# On the net spin moment per atom and density of states near the Fermi level of crystals that contain nickel

This section turns to 14 crystals that contain nickel, whose net spin moment per atom and density of states near the Fermi level were computed with PBEsol as implemented in Quantum ESPRESSO 7.5 and are listed in the table that follows.

```
crystal               net moment per atom (μB)  DOS within 0.2 eV of the Fermi level (states/eV per atom)
Co2NiCu (R3m)                             0.94                                                       0.86
BeCoNiGe (F-43m)                          0.18                                                       0.64
MnFeCoNi (P4mm)                           0.93                                                       1.08
MnCoNi6 (Pmm2)                            1.07                                                       1.16
InNi3Au3Sn (Pmm2)                         0.08                                                       0.82
CoNiPtRu3 (P4mm)                          0.21                                                       1.34
MnFeNi5Ir (Pmm2)                          1.11                                                       1.04
FeNi (P4/nmm)                             1.52                                                       0.93
FeCo2Ni4Cu (Pmm2)                         1.03                                                       0.93
Fe2Ni3Au3 (Pmmm)                          1.01                                                       1.23
Co3Ni3Pt2 (Pm)                            0.98                                                       1.12
Fe2Ni (antifluorite)                      2.16                                                       1.10
MnNi3Pt4 (P4mm)                           0.78                                                       1.41
Co2Ni (Cm)                                1.34                                                       0.91
```

For the crystals considered here, knowing the net spin moment per atom says little about the density of states near the Fermi level, as no consistent relation between them can be seen.